## Crystals that contain sulfur: mean nearest-neighbour distance, maximum atomic spin moment and density

This table gathers calculated mean nearest-neighbour distance, maximum atomic spin moment and density for 8 crystals that contain sulfur. The calculations were done in VASP 6.6.1 with PBE+D3(BJ). The column with the mean atomic mass needs no calculation, since the formula fixes it.

```
crystal    structure  mean nearest-neighbour distance (Å)  mean atomic mass (u)  max. spin moment of an atom (μB)  density (g/cm³)
Ti2VSe4S2       C2/m                                2.431                    59                               0.9              5.1
ReMo2SnS8      P-6m2                                2.445                    63                               0.4              5.6
ZrReS4         P-6m2                                2.476                    68                               0.0              5.8
VMoTeS3           Pm                                2.406                    62                               0.3              5.5
VW3Se3S5        P3m1                                2.423                    83                               0.7              7.7
VInSe2S2          Cm                                2.434                    65                               1.7              4.9
VAlSe2S2        P2/m                                2.374                    50                               0.4              4.3
V2TeSe2S        P3m1                                2.468                    70                               0.9              5.9
```

On the whole, the mean atomic mass goes up with the density: where the density is higher, the mean atomic mass tends to be higher too. VMoTeS3 and VInSe2S2 go against this. Although VMoTeS3 has the higher density of the two, 5.5 g/cm³ against 4.9 g/cm³, its mean atomic mass is lower, 62 u against 65 u. The atoms of VInSe2S2 are heavier on average, yet each takes up 21.8 Å³, compared with 18.6 Å³ for VMoTeS3. Density is the mean atomic mass divided by the volume per atom, and here the difference in volume is large enough to make VInSe2S2 the less dense crystal.